### Volume per atom and density of crystals of space group P-3m1 that contain tin

The table lists the volume per atom and density of 15 crystals of space group P-3m1 that contain tin, all calculated with PBE in VASP 6.6.1.

```
crystal     volume per atom (Å³)  density (g/cm³)
CdSnPb4Te6                  33.8             7.47
GeSn2Te2Se                  29.2             6.10
ZnPtSn2                     21.8             9.47
AuPdSn2                     22.1            10.18
Cd2SnSe3                    25.0             6.43
GeSn2Te3                    30.9             6.20
Ge3Sn                       27.1             5.15
Au5PdSn6                    23.2            10.78
Sn2PbSe3                    28.6             6.60
NiCuSn2                     18.4             8.13
NiAuSn2                     20.2            10.12
NiAgSn2                     20.5             8.20
Ge3SnSb4                    26.2             6.54
CoCu5Sn6                    18.9             7.97
Au2PtSnO4                   15.5            10.33
```

The volume per atom ranges from 15.5 Å³ for Au2PtSnO4 to 33.8 Å³ for CdSnPb4Te6. Sorting the table by volume per atom shows the density decreasing for the most part. The tendency fails for Au5PdSn6 relative to NiCuSn2: the volume per atom is larger for Au5PdSn6 (23.2 Å³, as against 18.4 Å³), whereas the density is higher (10.78 g/cm³, as against 8.13 g/cm³). The greater density of Au5PdSn6 compared with NiCuSn2, despite its larger volume per atom, is explained by the mean atomic mass: 150.3 u for Au5PdSn6 against 89.9 u for NiCuSn2.